Crystals that contain tin and their calculated formation energy, volume per atom and density

The entries in the table are the formation energy, volume per atom and density of 15 crystals that contain tin, computed with PET-OMAD-S in UPET. Unlike the other columns, the mean atomic mass needs no calculation. It is fixed by the formula alone.

```json
[
  {"crystal": "SnPb4Se5", "structure": "I4/mmm", "formation energy (eV/atom)": -0.511, "volume per atom (Å³)": 28.0, "density (g/cm³)": 7.95, "mean atomic mass (u)": 134},
  {"crystal": "SnSb", "structure": "CsCl type", "formation energy (eV/atom)": 0.066, "volume per atom (Å³)": 26.0, "density (g/cm³)": 7.67, "mean atomic mass (u)": 120},
  {"crystal": "GeSnTe2", "structure": "Imma", "formation energy (eV/atom)": -0.182, "volume per atom (Å³)": 28.3, "density (g/cm³)": 6.55, "mean atomic mass (u)": 112},
  {"crystal": "TaGe2Sn", "structure": "P3m1", "formation energy (eV/atom)": 0.600, "volume per atom (Å³)": 26.4, "density (g/cm³)": 7.01, "mean atomic mass (u)": 111},
  {"crystal": "HgSnPbS3", "structure": "I4mm", "formation energy (eV/atom)": -0.355, "volume per atom (Å³)": 23.3, "density (g/cm³)": 7.38, "mean atomic mass (u)": 104},
  {"crystal": "Nb5Sn3", "structure": "I4/mcm", "formation energy (eV/atom)": -0.129, "volume per atom (Å³)": 19.0, "density (g/cm³)": 8.95, "mean atomic mass (u)": 103},
  {"crystal": "LaCu2Sn2", "structure": "P4/nmm", "formation energy (eV/atom)": -0.475, "volume per atom (Å³)": 20.8, "density (g/cm³)": 8.04, "mean atomic mass (u)": 101},
  {"crystal": "Zn3Cd3SnSe7", "structure": "R3m", "formation energy (eV/atom)": -0.522, "volume per atom (Å³)": 26.4, "density (g/cm³)": 5.40, "mean atomic mass (u)": 86},
  {"crystal": "TiSn", "structure": "NiAs type", "formation energy (eV/atom)": -0.169, "volume per atom (Å³)": 21.4, "density (g/cm³)": 6.47, "mean atomic mass (u)": 83},
  {"crystal": "Si2Ge3Sn3", "structure": "Pmm2", "formation energy (eV/atom)": 0.093, "volume per atom (Å³)": 26.2, "density (g/cm³)": 5.00, "mean atomic mass (u)": 79},
  {"crystal": "PtSn3SeS7", "structure": "R3m", "formation energy (eV/atom)": -0.427, "volume per atom (Å³)": 22.8, "density (g/cm³)": 5.18, "mean atomic mass (u)": 71},
  {"crystal": "SnC", "structure": "wurtzite", "formation energy (eV/atom)": 0.752, "volume per atom (Å³)": 15.9, "density (g/cm³)": 6.81, "mean atomic mass (u)": 65},
  {"crystal": "GeSnS2", "structure": "Cmc2_1", "formation energy (eV/atom)": -0.368, "volume per atom (Å³)": 21.9, "density (g/cm³)": 4.85, "mean atomic mass (u)": 64},
  {"crystal": "Cd4Si2GeSnN8", "structure": "P1", "formation energy (eV/atom)": -0.317, "volume per atom (Å³)": 13.0, "density (g/cm³)": 6.47, "mean atomic mass (u)": 51},
  {"crystal": "MgGe2SnN4", "structure": "Cm", "formation energy (eV/atom)": -0.202, "volume per atom (Å³)": 13.3, "density (g/cm³)": 5.37, "mean atomic mass (u)": 43}
]
```

Of the crystals listed, GeSnTe2 has the largest volume per atom, 28.3 Å³, and Cd4Si2GeSnN8 the smallest, 13.0 Å³. On the whole, the volume per atom is larger where the mean atomic mass is higher. An exception is found in Nb5Sn3 and Si2Ge3Sn3, where the crystal with the higher mean atomic mass, Nb5Sn3 (103 u against 79 u), has the smaller volume per atom, 19.0 Å³ against 26.2 Å³. The 3 crystals that contain selenium have a mean volume per atom of 25.7 Å³, compared with 21.3 Å³ for the rest.